Calculation results for crystals of three elements, formation energy, mean nearest-neighbour distance and density

Calculations with PBEsol in VASP gave the formation energy, mean nearest-neighbour distance and density of 12 crystals of three elements. These values are collected in the table. The column of mean atomic mass is not output of the calculations. It is taken from the formula.

| crystal | mean atomic mass (u) | formation energy (eV/atom) | mean nearest-neighbour distance (Å) | density (g/cm³) |
|---|---|---|---|---|
| MgReN2 (P6_3/mmc) | 60 | -0.44 | 2.14 | 10.2 |
| MnNiSn (P6_3/mmc) | 77 | -0.10 | 2.55 | 8.9 |
| MgHf2Ti (Pmm2) | 107 | 0.15 | 2.98 | 8.9 |
| Cd2WC2 (Imm2) | 87 | 1.05 | 2.15 | 7.8 |
| TaNb3P4 (P3m1) | 73 | -0.17 | 2.40 | 6.4 |
| GeSn3C2 (P6_3mc) | 75 | 0.73 | 2.26 | 6.4 |
| Y2Mg3Cd5 (Amm2) | 81 | -0.10 | 2.82 | 5.7 |
| GaSb2As3 (I-4m2) | 90 | 0.16 | 2.60 | 5.3 |
| SiGeO4 (P-42_1m) | 27 | -2.27 | 1.80 | 5.2 |
| Ba2ClF3 (Pn-3m) | 61 | -3.43 | 2.82 | 4.4 |
| LiMn4O8 (R-3m) | 27 | -1.81 | 1.92 | 4.3 |
| Al4NiCu (Cmmm) | 38 | -0.22 | 2.46 | 4.1 |

In mean nearest-neighbour distance, MgHf2Ti leads the table with 2.98 Å. SiGeO4 comes last with 1.80 Å. Where the mean atomic mass is higher, the mean nearest-neighbour distance is mostly larger too. Cd2WC2 and Ba2ClF3 break the tendency. With 87 u, the mean atomic mass of Cd2WC2 is higher than the 61 u of Ba2ClF3. Its mean nearest-neighbour distance, 2.15 Å, is smaller than the 2.82 Å of Ba2ClF3.